## How point defects in crystals that contain tantalum compare in maximum shift of a host atom, outward shift of the neighbours and defect formation energy

For 9 point defects in crystals that contain tantalum, we calculate the maximum shift of a host atom, outward shift of the neighbours and defect formation energy with MACE-MPA-0, running the calculations in MACE 0.3.16, and collect the results in the table below.

| crystal | crystal structure | defect | max. shift of a host atom (Å) | mean outward shift of neighbours (Å) | defect formation energy (eV) |
|---|---|---|---|---|---|
| Li2TaNbS6 | R3 | Nb-on-Li antisite (site 2 of 2), cell of 30 atoms | 0.43 | -0.10 | 0.006 |
| TaNbAs2 | Imm2 | Ta-on-Nb antisite, −2.4% biaxial strain in the (001) plane, cell of 36 atoms | 0.01 | 0.00 | 0.365 |
| TaAl | P4/mmm | Al-on-Ta antisite, cell of 32 atoms | 0.07 | -0.01 | 0.437 |
| ZrTa7C8 | I4/mmm | C vacancy (site 3 of 4), cell of 31 atoms | 0.06 | 0.06 | 0.527 |
| MgTaNbO6 | P-42_1m | Ta-on-Mg antisite, cell of 36 atoms | 0.16 | -0.11 | 0.862 |
| TaSiC2 | P3m1 | C vacancy (site 6 of 6), cell of 35 atoms | 0.49 | 0.03 | 1.289 |
| TaNi5 | F-43m | Ni-on-Ta antisite, cell of 24 atoms | 0.04 | 0.01 | 1.689 |
| Ta4NbN5 | P-6m2 | Ta vacancy (site 2 of 2), cell of 39 atoms | 0.15 | 0.04 | 2.149 |
| ZrTaC2 | P4/mmm | Zr vacancy, cell of 31 atoms | 0.07 | 0.02 | 6.377 |

No crystal here has a maximum shift of a host atom above that of the C vacancy in TaSiC2, 0.49 Å, and none falls below that of the Ta-on-Nb antisite in TaNbAs2, 0.01 Å. In these crystals, the outward shift of the neighbours does not follow the maximum shift of a host atom in any clear way.